Table of minimum direct gap, mean nearest-neighbour distance and density: crystals that contain copper

Calculated with PBEsol+U in VASP, the minimum direct gap, mean nearest-neighbour distance and density of 12 crystals that contain copper are collected in the table below. No calculation enters the mean atomic mass, which the formula alone fixes. Calculations of this kind do not show whether all of these crystals can be made. Some exist only on paper.

\begin{tabular}{lrrrrr}
\hline
crystal & structure & minimum direct gap (eV) & mean nearest-neighbour distance (Å) & density (g/cm³) & mean atomic mass (u) \\
\hline
VCu3Te4 & P-43m & 0.85 & 2.5429 & 6.23 & 94.00 \\
AlCuO2 & P6\_3/mmc & 3.30 & 1.8555 & 5.15 & 30.63 \\
CuI & zinc blende & 1.91 & 2.5829 & 5.96 & 95.22 \\
NaCuO2 & C2/m & 1.21 & 1.9475 & 4.38 & 29.63 \\
Cu2ZnSnSe4 & I-4 & 0.21 & 2.4202 & 5.79 & 78.38 \\
AlInCu2O4 & C2/m & 1.73 & 1.8715 & 5.90 & 41.61 \\
ScAlCu2O4 & C2/m & 2.67 & 1.8580 & 4.87 & 32.88 \\
GaCuSe2 & I-42d & 0.73 & 2.4011 & 5.62 & 72.80 \\
HfZnCu2S4 & I-42m & 1.58 & 2.2997 & 5.44 & 62.40 \\
AlGaCu2O4 & C2/m & 2.24 & 1.8561 & 5.76 & 35.97 \\
LiCuO2 & C2/m & 1.12 & 1.8841 & 4.74 & 25.62 \\
InCuO2 & P6\_3/mmc & 1.23 & 1.9064 & 6.41 & 52.59 \\
\hline
\end{tabular}

Where the mean nearest-neighbour distance is larger, the mean atomic mass is usually higher too. Compare NaCuO2 with AlInCu2O4: the mean nearest-neighbour distance is 1.9475 Å against 1.8715 Å, while the mean atomic mass is 29.63 u against 41.61 u, so NaCuO2 has the lower mean atomic mass despite the larger mean nearest-neighbour distance. Of all entries, CuI reaches the largest mean nearest-neighbour distance (2.5829 Å) and AlCuO2 the smallest (1.8555 Å).